# Summary of effective electron mass and band gap for crystals that contain yttrium

Below are the effective electron mass and band gap of 12 crystals that contain yttrium. All values were calculated with LDA (VWN) in FLEUR. The structures had been relaxed beforehand with PBEsol.

| crystal | structure | electron mass (mₑ) | band gap (eV) |
|---|---|---|---|
| Y2GaN3 | I4/mmm | 0.2 | 0.583 |
| YScGaN3 | Imm2 | 0.3 | 0.847 |
| CsYTe2 | R-3m | 0.4 | 1.073 |
| YScInN3 | Imm2 | 0.4 | 1.090 |
| YScN2 | P3m1 | 0.7 | 1.165 |
| YAl2InN4 | P3m1 | 0.2 | 1.353 |
| YAlInN3 | P2_1 | 0.4 | 2.028 |
| YAlO3 | cubic perovskite | 0.4 | 2.795 |
| YAlO3 | P3m1 | 0.4 | 2.859 |
| YBO3 | cubic perovskite | 0.5 | 3.045 |
| YAlO3 | I4/mcm | 0.6 | 3.599 |
| La4Y2O9 | C2/m | 1.3 | 3.701 |

The smallest band gap in the table belonged to Y2GaN3 (0.583 eV), the largest to La4Y2O9 (3.701 eV). On the whole, the band gap rose with the effective electron mass, though not in every case.

This did not hold for YScN2 and YAlO3 (P3m1). YScN2 had a larger effective electron mass (0.7 mₑ, against 0.4 mₑ for YAlO3 (P3m1)), and yet its band gap was smaller: 1.165 eV against 2.859 eV. Averaged over the 5 crystals that contain oxygen, the band gap was 3.200 eV, compared with 1.163 eV for the others.